# Calculated minimum direct gap and effective electron mass of crystals of space group P3m1

In Elk, with LDA, the minimum direct gap and effective electron mass were calculated for 6 crystals of space group P3m1, and the table reports the results. Structures used here come from an earlier relaxation with PBEsol. The mean atomic mass is not a calculated result but follows from the formula. These results do not show whether each crystal can be made. Some are known only on paper.

| crystal | mean atomic mass (u) | minimum direct gap (eV) | electron mass (mₑ) |
|---|---|---|---|
| ZnCd5Se4S2 | 83.95 | 0.439 | 0.1 |
| Cu2BrCl | 60.61 | 0.439 | 0.2 |
| Cd3PbSeS3 | 89.95 | 0.933 | 0.2 |
| AlBSbP | 47.63 | 1.148 | 0.3 |
| CdPbTe2 | 143.70 | 1.225 | 0.3 |
| AlBN2 | 16.45 | 5.130 | 0.5 |

Taken over the whole table, a larger effective electron mass is mostly found together with a larger minimum direct gap.